**Crystals of space group Cmm2: formation energy, longitudinal speed of sound, shear modulus and transverse speed of sound**

The table below covers 12 crystals of space group Cmm2. For each one it gives the formation energy, longitudinal speed of sound, shear modulus and transverse speed of sound as I computed them with MACE-MPA-0 in MACE.

| crystal | formation energy (eV/atom) | longitudinal speed of sound (km/s) | shear modulus (GPa) | transverse speed of sound (km/s) |
|---|---|---|---|---|
| Ta2ReW3 | -0.04 | 5.07 | 114.20 | 2.494 |
| Zr2GeSnO8 | -2.57 | 7.26 | 87.86 | 3.933 |
| TaNbMo2 | -0.07 | 5.68 | 80.63 | 2.659 |
| SiGePb2O8 | -1.53 | 5.83 | 78.92 | 3.204 |
| MnFe4Co3 | 0.02 | 5.81 | 77.43 | 3.079 |
| Ni3Pt5 | -0.05 | 4.37 | 69.14 | 2.022 |
| SrCaZn5Ni5 | -0.23 | 4.55 | 40.29 | 2.495 |
| AlGa3P2N2 | -0.39 | 5.76 | 40.06 | 3.050 |
| Ga2In2SbP3 | -0.23 | 4.64 | 28.73 | 2.475 |
| MgZn3Se2S2 | -0.89 | 4.80 | 25.59 | 2.516 |
| AlIn3Sb2As2 | -0.19 | 3.84 | 20.13 | 1.987 |
| TaAu3Te2S2 | -0.30 | 2.03 | 9.65 | 1.101 |

The shear modulus ranges from 9.65 GPa for TaAu3Te2S2 up to 114.20 GPa for Ta2ReW3. In general, the longitudinal speed of sound and the shear modulus go up together here. Where the longitudinal speed of sound is higher, the shear modulus tends to be higher too. It doesn't hold for every pair. For SiGePb2O8 I get a longitudinal speed of sound of 5.83 km/s and a shear modulus of 78.92 GPa, for Ta2ReW3 a longitudinal speed of sound of 5.07 km/s and a shear modulus of 114.20 GPa, so SiGePb2O8 has the higher longitudinal speed of sound but its shear modulus is lower.